On the density, volume per atom and band gap of crystals that contain scandium

The following table contains the density, volume per atom and band gap of 11 crystals that contain scandium. These values were obtained by calculation with PBE, run in VASP.

```
crystal       structure  density (g/cm³)  volume per atom (Å³)  band gap (eV)
ScCd3Ag4          Im-3m            8.532                  19.8          0.000
ScVSiGe            P2_1            5.063                  16.1          0.000
ScZr3Si4           Imm2            5.030                  17.8          0.000
Sc2FeCoRh2         C2/m            7.430                  15.3          0.000
Sr2ScBiO6        P4/mmm            5.949                  14.7          0.000
Sc2Ag2Sn         P4/mbm            6.699                  21.0          0.000
ScCoSi             Fmmm            4.977                  14.7          0.000
ScCo2       cubic Laves            6.612                  13.6          0.000
LaSc2SbO6           R32            5.550                  13.4          1.179
ScAlInN3           P2_1            4.681                  13.5          2.369
LuScO3              R-3            6.873                  12.9          4.407
```

The volume per atom and the band gap generally moved in opposite directions: a larger volume per atom mostly went with a smaller band gap. Compared with LaSc2SbO6, ScAlInN3 had a larger volume per atom, 13.5 Å³ against 13.4 Å³, and yet a larger band gap, 2.369 eV against 1.179 eV, contrary to the tendency. No crystal in the table exceeded Sc2Ag2Sn in volume per atom (21.0 Å³), and none fell below LuScO3 (12.9 Å³). Although their volume per atom was almost identical, 13.6 Å³ for ScCo2 and 13.5 Å³ for ScAlInN3, the two differed clearly in band gap, with 0.000 eV against 2.369 eV.

PBE usually gives volumes slightly larger than measured, and hence densities slightly too low.